### Table of shear modulus, volume per atom, elastic constant C44 and band gap for crystals of three elements

This entry collects shear modulus, volume per atom, elastic constant C44 and band gap for 10 crystals of three elements. The values come from LDA calculations carried out in CP2K 2026.2. With LDA, calculated volumes are typically slightly below measured values, and the densities correspondingly slightly above.

```
crystal      structure  shear modulus (GPa)  volume per atom (Å³)  C44 (GPa)  band gap (eV)
Ca4As2O         I4/mmm                 47.6                  21.6       41.6           1.02
CdSnP2           I-42d                 33.4                  24.4       44.9           0.48
BSbO4              I-4                 21.0                  12.6       25.8           2.75
CaH2O2           P-3m1                 25.6                  10.0       14.3           4.23
AlBAs2             R3m                 64.3                  17.7       55.8           0.44
TiNiGe    half-Heusler                 96.3                  14.1      105.1           0.72
ZnSn3S4          Pm-3m                 32.4                  21.3       19.1           0.00
Al2Ge2S5         P-3m1                 22.1                  18.0       15.9           0.00
Al2GaSb3          P3m1                 33.0                  28.2       29.2           0.61
AlGa3P4          P-4m2                 54.4                  19.8       68.8           1.44
```

- TiNiGe has the highest elastic constant C44 in the table, at 105.1 GPa, while CaH2O2 has the lowest, at 14.3 GPa.
- Crystals with a higher shear modulus generally have a higher elastic constant C44 as well, though not without exception.
- CaH2O2 does not follow this pattern: its shear modulus is higher than that of BSbO4 (25.6 GPa against 21.0 GPa), yet its elastic constant C44 is lower (14.3 GPa against 25.8 GPa).